Table of minimum direct gaps for crystals that contain oxygen

For 10 crystals that contain oxygen I calculated the minimum direct gaps with LDA, running the calculations in CP2K 2026.2. The results are in the table that follows. Before these calculations, I relaxed the crystal structures with r2SCAN+D3(BJ). I did not calculate the mean atomic mass. It comes directly from the chemical formula.

```
crystal             mean atomic mass (u)  minimum direct gap (eV)
ScHO2 (P6_3/mmc)                    19.5                    4.026
Hg2SO4 (P2/c)                       71.0                    2.458
GaInO3 (Cmc2_1)                     46.5                    1.545
Sb2O3 (Fd-3m)                       58.3                    3.405
Bi2O3 (Fd-3m)                       93.2                    2.269
MgGeO3 (Pnma)                       29.0                    3.147
MgGeO3 (P4mm)                       29.0                    2.498
ScHO2 (Cmc2_1)                      19.5                    4.344
MgGeO3 (R-3)                        29.0                    4.112
Cu2Bi2SeSO2 (P4mm)                  86.0                    0.340
```

The minimum direct gap ranges from 0.340 eV for Cu2Bi2SeSO2 to 4.344 eV for ScHO2 (Cmc2_1). A larger minimum direct gap usually goes with a lower mean atomic mass here. The tendency does not hold for Hg2SO4 and GaInO3. The minimum direct gap of Hg2SO4 is 2.458 eV and that of GaInO3 is 1.545 eV, but the mean atomic mass of Hg2SO4, 71.0 u, is higher than the 46.5 u of GaInO3. The minimum direct gap of Hg2SO4 (2.458 eV) is close to that of MgGeO3 (P4mm) (2.498 eV). Their mean atomic masses, however, differ clearly, at 71.0 u and 29.0 u.